## Exercise on crystals of space group P3_121 that contain oxygen: band gaps

For this exercise we calculated the band gaps of 7 crystals of space group P3_121 that contain oxygen with LDA, using Quantum ESPRESSO 7.5, and collected the results in the table. Each crystal structure was first relaxed with PBEsol, and the calculations started from these geometries. The mean atomic mass in the table is not a result of the calculations. It follows from the formula alone.

\begin{tabular}{lrr}
\hline
crystal & band gap (eV) & mean atomic mass (u) \\
\hline
BPO4 & 7.05 & 18 \\
SiO2 & 5.60 & 20 \\
TiO2 & 3.37 & 27 \\
GaPO4 & 4.51 & 27 \\
GeO2 & 3.31 & 35 \\
ZrO2 & 4.46 & 41 \\
BaZnO2 & 2.32 & 59 \\
\hline
\end{tabular}

The band gap is largest for BPO4, at 7.05 eV, and smallest for BaZnO2, at 2.32 eV. Crystals with a higher mean atomic mass mostly have a smaller band gap, although this is a tendency rather than a strict rule. ZrO2 and TiO2 go against this. The mean atomic mass is higher for ZrO2 (41 u) than for TiO2 (27 u), whereas the band gap of ZrO2, 4.46 eV, is larger than that of TiO2, 3.37 eV.